# Densities of states near the Fermi level of crystals of space group P4/mmm

The following table contains densities of states near the Fermi level for 6 crystals of space group P4/mmm. The values were calculated with GPAW 26.7.0 at the PBE level. All crystal structures had first been relaxed with r2SCAN before the values were calculated. The mean atomic mass is not a result of the calculations but follows directly from the formula.

| crystal | DOS within 0.2 eV of the Fermi level (states/eV per atom) | mean atomic mass (u) |
|---|---|---|
| TlPd5As | 0.161 | 116 |
| TiTa2Ru3 | 0.901 | 119 |
| ScAl2GaSb4 | 0.504 | 82 |
| ScAl2GaAs4 | 0.335 | 59 |
| TaRu | 1.008 | 141 |
| ScAl2GaP4 | 0.278 | 37 |

Among the crystals listed, TaRu has the highest density of states near the Fermi level, at 1.008 states/eV per atom, and TlPd5As the lowest, at 0.161 states/eV per atom. Where the mean atomic mass is higher, the density of states near the Fermi level is, as a rule, higher too. This tendency is not followed by TlPd5As and ScAl2GaAs4. Although TlPd5As has the higher mean atomic mass (116 u against 59 u), its density of states near the Fermi level is lower (0.161 states/eV per atom against 0.335 states/eV per atom). When the 3 crystals that contain gallium are taken separately, their mean density of states near the Fermi level is 0.372 states/eV per atom, against 0.690 states/eV per atom for all others.